Computed change in volume per atom and distance to the site's neighbours for point defects in crystals that contain selenium

For 9 point defects in crystals that contain selenium, the change in volume per atom and distance to the site's neighbours were calculated with r2SCAN using VASP, and the results are collected below.

| crystal | crystal structure | defect | change in volume (%) | mean distance to neighbours (Å) |
|---|---|---|---|---|
| Ge2Sn2Te3Se | Cm | 8.33% Br | 0.23 | 3.233 |
| MgSn2Se2S | P-3m1 | Cl-doped, cell of 24 atoms | 1.48 | 3.018 |
| ZnCu2GeSe2S2 | Pmn2_1 | 25% I | 7.93 | 2.767 |
| Bi2SeO2 | I4/mmm | Ge-doped, cell of 25 atoms | 7.63 | 2.744 |
| Sc2MnSe4 | I4_1/amd | Sb-doped, cell of 28 atoms | 2.49 | 2.725 |
| Mg3Se2S | P-3m1 | 16.7% Al | -0.12 | 2.683 |
| Cd3TeSe2 | P6_3mc | Zn-doped, cell of 36 atoms | -1.32 | 2.509 |
| Cu2ZnSnSe4 | I-42m | 25% Ge | -0.68 | 2.470 |
| ZnHgSeS | Pmm2 | Cu-doped, cell of 32 atoms | -2.65 | 2.365 |

Crystals with a larger change in volume per atom tend to have a larger distance to the site's neighbours as well. Exceptions exist. One is Ge-doped Bi2SeO2, whose change in volume per atom of 7.63 % is larger than the 0.23 % of Ge2Sn2Te3Se with 8.33% Br, while its distance to the site's neighbours of 2.744 Å is smaller than the 3.233 Å of Ge2Sn2Te3Se with 8.33% Br. Values of change in volume per atom range from -2.65 % for Cu-doped ZnHgSeS to 7.93 % for ZnCu2GeSe2S2 with 25% I.